We calculated the mean nearest-neighbour distance, density and formation energy of 13 crystals of space group R3m that contain tin with LDA, using CP2K, and collected the results in the table. Mean atomic masses were taken from the formulas, not from the calculations.

| crystal | mean nearest-neighbour distance (Å) | mean atomic mass (u) | density (g/cm³) | formation energy (eV/atom) |
|---|---|---|---|---|
| SiSn3C6 | 1.85 | 45.6 | 5.90 | 1.4373 |
| SiSn2C2 | 2.12 | 57.9 | 5.93 | 1.0876 |
| GeSn3C6 | 1.85 | 50.1 | 6.69 | 1.0298 |
| Ge2Sn2Pb3C3 | 2.33 | 104.0 | 8.39 | 0.9530 |
| Ge3Sn3C2 | 1.98 | 74.8 | 6.15 | 0.7127 |
| SnPbSeC | 2.39 | 104.2 | 6.94 | 0.6177 |
| SnPbAs2 | 2.62 | 118.9 | 6.23 | 0.0786 |
| SiGe6Sn3 | 2.48 | 82.0 | 5.48 | 0.0708 |
| GeSnSb2Te5 | 2.95 | 119.2 | 6.50 | -0.1173 |
| Ge4SnTe4Se | 2.82 | 99.9 | 6.38 | -0.1302 |
| MgSnP2 | 2.46 | 51.2 | 3.50 | -0.1938 |
| In2SnTe2Se2 | 2.82 | 108.8 | 6.68 | -0.3580 |
| Cd2SnPb2S5 | 2.77 | 91.8 | 6.86 | -0.5731 |

Compare the mean nearest-neighbour distance and formation energy columns: a larger mean nearest-neighbour distance tends to go with a lower formation energy. Cd2SnPb2S5 and GeSnSb2Te5 break the rule: GeSnSb2Te5 has a larger mean nearest-neighbour distance (2.95 Å against 2.77 Å) and still a higher formation energy (-0.1173 eV/atom against -0.5731 eV/atom). The same happens with SnPbAs2 and MgSnP2: the mean nearest-neighbour distance of SnPbAs2 is larger (2.62 Å against 2.46 Å), but its formation energy of 0.0786 eV/atom is higher than the -0.1938 eV/atom of MgSnP2. Mean formation energy: 0.9730 eV/atom for the 6 crystals that contain carbon, -0.1747 eV/atom for all others. SiSn3C6 has the highest formation energy, 1.4373 eV/atom, and Cd2SnPb2S5 the lowest, -0.5731 eV/atom.